The following table gives density of states near the Fermi level, formation energy and density for 7 crystals that contain silicon. The values were obtained from r2SCAN calculations performed with the unnamed code. Unlike the other columns, the mean atomic mass is determined by the formula alone.

```
crystal            DOS within 0.2 eV of the Fermi level (states/eV per atom)  mean atomic mass (u)  formation energy (eV/atom)  density (g/cm³)
CoNiRuSi6 (P3m1)                                                         0.3                  43.0                       -0.37            5.339
ZrHfTi2Si4 (Pmmm)                                                        0.5                  59.7                       -0.49            6.178
HfTi2WSi4 (Pmm2)                                                         0.5                  71.3                       -0.31            7.603
Ti2PtSi2 (P4/mbm)                                                        0.6                  69.4                       -0.95            7.844
LaNiSi (I4_1md)                                                          0.7                  75.2                       -0.74            6.116
LaSi (Pnma)                                                              0.8                  83.5                       -0.80            5.360
HfMoSi (P-62m)                                                           1.0                 100.8                       -0.66           10.199
```

In terms of density of states near the Fermi level, HfMoSi (1.0 states/eV per atom) and CoNiRuSi6 (0.3 states/eV per atom) mark the two ends of the range. The table shows a tendency for density of states near the Fermi level and mean atomic mass to increase together: where the density of states near the Fermi level is higher, the mean atomic mass is mostly higher. Ti2PtSi2 and HfTi2WSi4 run against this tendency. The density of states near the Fermi level of Ti2PtSi2 is higher (0.6 states/eV per atom against 0.5 states/eV per atom), yet its mean atomic mass is lower (69.4 u against 71.3 u). Calculations of this kind do not establish whether all of these crystals can be made, and some of them exist only on paper.